Calculated minimum direct gaps of crystals that contain sulfur

This table gives minimum direct gaps for 16 crystals that contain sulfur. They were computed in PySCF at the HSE06 level. Before these calculations, all structures had been relaxed with r2SCAN. The mean atomic mass is taken from the formula rather than from the calculations.

| crystal | structure | mean atomic mass (u) | minimum direct gap (eV) |
|---|---|---|---|
| FeS2 | Pnnm | 40 | 2.80 |
| CsAu3S2 | P-3m1 | 131 | 2.71 |
| Au2S | Pn-3m | 142 | 2.46 |
| Ag2S | Pn-3m | 83 | 2.47 |
| ZnCu2GeS4 | I-42m | 49 | 1.32 |
| CdPb2S3 | Immm | 104 | 1.83 |
| Cd2Pb2TeSeS2 | Amm2 | 114 | 1.35 |
| CdS | zinc blende | 72 | 1.80 |
| CsCu3S2 | P-3m1 | 65 | 2.33 |
| BaTiS3 | P3m1 | 56 | 1.61 |
| Ca3ZnS4 | Pm-3m | 39 | 0.33 |
| Cd2HgTe2S | Imm2 | 119 | 0.66 |
| CdS | wurtzite | 72 | 1.87 |
| SnPb3S4 | Cmmm | 109 | 0.42 |
| ZnHgS2 | P6_3mc | 83 | 1.14 |
| YAgTeS | Pmm2 | 89 | 1.15 |

Of all entries, FeS2 has the largest minimum direct gap (2.80 eV) and Ca3ZnS4 the smallest (0.33 eV). Within this table, the mean atomic mass does not follow the minimum direct gap in any clear way. Splitting the table gives a mean minimum direct gap of 0.93 eV for the 3 crystals that contain zinc and 1.80 eV for all others.